**The minimum optical phonon frequencies of crystals of three elements**

The following table presents calculated values of the minimum optical phonon frequencies for 8 crystals of three elements. The calculations were performed in MACE with MACE-MPA-0+D3(BJ). The mean atomic mass listed in the table is not a result of the calculations but follows directly from the chemical formula.

\begin{tabular}{lrr}
\hline
crystal & min. optical phonon at Γ (cm⁻¹) & mean atomic mass (u) \\
\hline
Bi3SbTe6 (R-3m) & 41.4 & 151.43 \\
WMoSe4 (Pmmn) & 21.7 & 99.28 \\
Y2Te2S (R-3m) & 51.1 & 93.01 \\
GeSnSe4 (C2/m) & 53.4 & 84.54 \\
ZnCdO2 (P3m1) & 62.4 & 52.45 \\
Na2MgSn (P6\_3/mmc) & 54.6 & 47.25 \\
Mg3SeS2 (P3m1) & 51.0 & 36.00 \\
ScGaO3 (I4/mcm) & -323.4 & 32.54 \\
\hline
\end{tabular}

Within this table, the mean atomic mass and the minimum optical phonon frequency show no clear relation to each other. The highest minimum optical phonon frequency in the table belongs to ZnCdO2, at 62.4 cm⁻¹, while the lowest is that of ScGaO3, at -323.4 cm⁻¹. Where a frequency in this table is listed as negative, it represents an imaginary mode. Such a mode implies that the structure cannot be stable in its present form.